Crystals of four elements: band gaps

Below you find the band gaps of 10 crystals of four elements. None of these values were measured. They were calculated with HSE06 in VASP. All structures had been relaxed in advance. That relaxation used PBEsol, a different method. The column with the mean atomic mass needs no calculation. You can get it from the formula alone.

| crystal | band gap (eV) | mean atomic mass (u) |
|---|---|---|
| Zr2HfMoN4 (Pmm2) | 0.0 | 64.1 |
| SrCaAsBr (P4/mmm) | 0.4 | 70.6 |
| CdPb2Te2S (P-3m1) | 0.7 | 135.7 |
| ZnCdHgTe3 (Imm2) | 1.1 | 126.9 |
| Al4Sb2AsP (Pm) | 1.1 | 57.2 |
| MgCd3SeS3 (P3m1) | 2.1 | 67.1 |
| AlGaCu2O4 (P312) | 3.0 | 36.0 |
| Rb4TiPtCl12 (P-3m1) | 3.3 | 56.1 |
| HfTi2GeO8 (C222) | 4.0 | 39.6 |
| SrCaZr2O6 (Amm2) | 5.2 | 40.6 |

A pattern appears when we sort by mean atomic mass. As the mean atomic mass becomes higher, the band gap mostly becomes smaller. Some crystals may break the pattern. The trend has exceptions, and ZnCdHgTe3 and Zr2HfMoN4 are one example. ZnCdHgTe3 has a higher mean atomic mass than Zr2HfMoN4 (126.9 u versus 64.1 u). Still, the band gap of ZnCdHgTe3 is larger (1.1 eV versus 0.0 eV). SrCaZr2O6 and AlGaCu2O4 give a further exception. Look first at the mean atomic mass. SrCaZr2O6 has 40.6 u, and AlGaCu2O4 has 36.0 u. Now look at the band gap. SrCaZr2O6 has 5.2 eV, and AlGaCu2O4 has 3.0 eV. So the band gap of SrCaZr2O6 is larger, even though its mean atomic mass is higher. Let us compare averages. The 3 crystals that contain oxygen have a mean band gap of 4.1 eV. The rest have a mean band gap of 1.2 eV.